## Computed values for single layers: in-plane Young's modulus and mean nearest-neighbour distance

The table below covers 6 single layers. For each one it gives the in-plane Young's modulus and mean nearest-neighbour distance as I computed them with r2SCAN+D3(BJ) in VASP.

| crystal | in-plane Young's modulus (N/m) | mean nearest-neighbour distance (Å) |
|---|---|---|
| BN | 290 | 1.444 |
| BSb | 93 | 2.146 |
| BP | 145 | 1.846 |
| Sb2Te3 | 64 | 3.026 |
| BiSbSe3 | 69 | 2.854 |
| BAs | 126 | 1.943 |

BN has the highest in-plane Young's modulus in the table at 290 N/m, and Sb2Te3 has the lowest in-plane Young's modulus at 64 N/m. If I sort the crystals by mean nearest-neighbour distance, I get exactly the reverse of their order by in-plane Young's modulus, with no exceptions. The 3 crystals that contain antimony have a mean in-plane Young's modulus of 75 N/m, the others one of 187 N/m.